Density of states near the Fermi level, surface energy and mean nearest-neighbour distance for a set of films that contain zirconium: calculated values

Listed below are 6 films that contain zirconium together with their density of states near the Fermi level, surface energy and mean nearest-neighbour distance. Each value is the result of an r2SCAN+SOC calculation performed in the unnamed code.

| crystal | crystal structure | film | DOS within 0.2 eV of the Fermi level (states/eV per atom) | surface energy (J/m²) | mean nearest-neighbour distance (Å) |
|---|---|---|---|---|---|
| ZrB2(10-11) | P6/mmm | 6.5 Å | 0.30 | 2.9 | 2.00 |
| Zr2WSi2(100) | P4/mbm | 10.0 Å | 0.71 | 2.7 | 2.58 |
| Zr2TaGe2(100) | P4/mbm | 6.9 Å | 0.90 | 2.5 | 2.69 |
| ZrHfC2(110) | P4/mmm | 7.0 Å | 0.15 | 1.8 | 2.27 |
| Zr2S(11-20) | CdI2 type | 14.1 Å | 0.60 | 1.7 | 2.56 |
| ZrN(001) | rock salt | 13.7 Å | 0.30 | 1.6 | 2.24 |

- The mean nearest-neighbour distance ranges from 2.00 Å for ZrB2(10-11) to 2.69 Å for Zr2TaGe2(100).
- Crystals with a higher density of states near the Fermi level tend to have a larger mean nearest-neighbour distance as well, although the relation is not strict.
- Not every pair follows the trend, however. ZrB2(10-11) has a higher density of states near the Fermi level than ZrHfC2(110), with 0.30 states/eV per atom compared with 0.15 states/eV per atom, but its mean nearest-neighbour distance of 2.00 Å is smaller than the 2.27 Å of ZrHfC2(110).